# Calculated maximum atomic spin moment and mean nearest-neighbour distance of films that contain tantalum

For 12 films that contain tantalum, the maximum atomic spin moment and mean nearest-neighbour distance were obtained from PBEsol calculations in VASP 6.6.1 and are collected in the following table.

```
crystal          crystal structure                     film  max. spin moment of an atom (μB)  mean nearest-neighbour distance (Å)
TiTa2(110)                       –  14 Å, Ti at the surface                             0.575                               2.7413
TiTaCoRu(110)                 P4mm                    6.4 Å                             0.836                               2.5514
TaCo3(0001)                   R-3m                   10.3 Å                             1.075                               2.4592
Ta5Co9Ag6(0001)                  –  10 Å, Ag at the surface                             0.476                               2.4489
Ta2VN3(10-10)                    –    8 Å, V at the surface                             1.320                               2.1100
Ta3Mo2N5(10-10)                  –   8 Å, Mo at the surface                             0.341                               2.0549
Ta2FeNiB4(001)                   –   8 Å, Fe at the surface                             1.354                               1.9867
ErTaO4(100)                  I-4m2                    4.0 Å                             2.851                               1.9546
TaCrO4(010)                   Cmmm                   13.1 Å                             2.786                               1.9401
TaVO4(100)                   I-4m2                    7.7 Å                             1.791                               1.9120
TaFeO4(001)                 P2_1/c                    5.1 Å                             3.900                               1.8746
Ta2CoO6(001)              P4_2/mnm                    4.5 Å                             2.482                               1.8476
```

A larger maximum atomic spin moment is generally accompanied by a smaller mean nearest-neighbour distance, although the trend is not strict. A deviation is observed for TiTaCoRu(110) compared with Ta3Mo2N5(10-10). Its maximum atomic spin moment is larger (0.836 μB against 0.341 μB), but its mean nearest-neighbour distance (2.5514 Å) is larger than that of Ta3Mo2N5(10-10) (2.0549 Å). Of all entries, TaFeO4(001) shows the largest maximum atomic spin moment (3.900 μB) and Ta3Mo2N5(10-10) the smallest (0.341 μB).